The table lists the volume per atom, density of states near the Fermi level, band gap and density of 14 crystals that contain sulfur, calculated with PBEsol in VASP.

| crystal | structure | volume per atom (Å³) | DOS within 0.2 eV of the Fermi level (states/eV per atom) | band gap (eV) | density (g/cm³) |
|---|---|---|---|---|---|
| InBH4S | F-43m | 9.699 | 0.1 | 0.000 | 3.955 |
| CdSn3S4 | Pm-3m | 22.643 | 0.2 | 0.000 | 5.471 |
| Cd2SeS | R-3m | 21.036 | 0.2 | 0.000 | 6.628 |
| Y3Sb2S | P-3m1 | 25.734 | 0.3 | 0.000 | 5.832 |
| LiScNbS4 | P2/m | 18.401 | 0.3 | 0.000 | 3.520 |
| TaInS2 | P-6m2 | 20.278 | 0.3 | 0.000 | 7.368 |
| RuSiS4 | Cmmm | 16.771 | 0.4 | 0.000 | 4.247 |
| SnS | P4_2/mmc | 25.497 | 0.5 | 0.000 | 4.910 |
| NbCrS4 | Cmmm | 18.289 | 0.5 | 0.000 | 4.133 |
| Cs2CrS2 | Ibam | 31.321 | 0.5 | 0.000 | 4.050 |
| FeCoS2 | Imm2 | 11.795 | 0.8 | 0.000 | 6.296 |
| Re3Bi2S3 | P-62m | 19.163 | 0.9 | 0.000 | 11.620 |
| YCoS3 | cubic perovskite | 17.091 | 1.1 | 0.000 | 4.742 |
| Sm2CuS4 | I4/mmm | 20.065 | 2.5 | 0.000 | 5.823 |

The volume per atom does not follow the density in any clear way here. Dividing the mean atomic mass (in u) by the volume per atom (in Å³) and multiplying by 1.6605 yields the density in g/cm³.